**Tabulated density of states near the Fermi level, net spin moment per atom and degree of spin polarisation near the Fermi level of crystals of space group Imma**

Calculations with r2SCAN, carried out in the unnamed code, provide the density of states near the Fermi level, net spin moment per atom and degree of spin polarisation near the Fermi level of the 10 crystals of space group Imma listed below. The geometries were taken from an earlier relaxation with PBEsol.

```
crystal,DOS within 0.2 eV of the Fermi level (states/eV per atom),net moment per atom (μB),degree of spin polarisation (%)
TaCoIr,1.00,0.52,23
CoIrW,0.94,0.53,28
HfMnCo,0.88,0.90,7
SrRuO3,0.24,0.40,99
LuCoRh,0.59,0.54,30
NbCoCu,0.98,0.56,5
SrRuS3,0.49,0.40,84
MnCoIr,0.81,2.08,24
FeCo,0.47,2.31,45
CoIrMo,0.99,0.55,24
```

Of the crystals in the table, TaCoIr has the highest density of states near the Fermi level, at 1.00 states/eV per atom, and SrRuO3 has the lowest, at 0.24 states/eV per atom. A tendency is apparent: where the degree of spin polarisation near the Fermi level is higher, the density of states near the Fermi level is usually lower. The tendency is not followed by CoIrMo and HfMnCo. Here CoIrMo has the higher degree of spin polarisation near the Fermi level, 24 % compared with 7 %, while its density of states near the Fermi level of 0.99 states/eV per atom is higher than the value of 0.88 states/eV per atom for HfMnCo. A mean density of states near the Fermi level of 0.94 states/eV per atom is obtained for the 4 crystals that contain iridium, against 0.61 states/eV per atom for all others.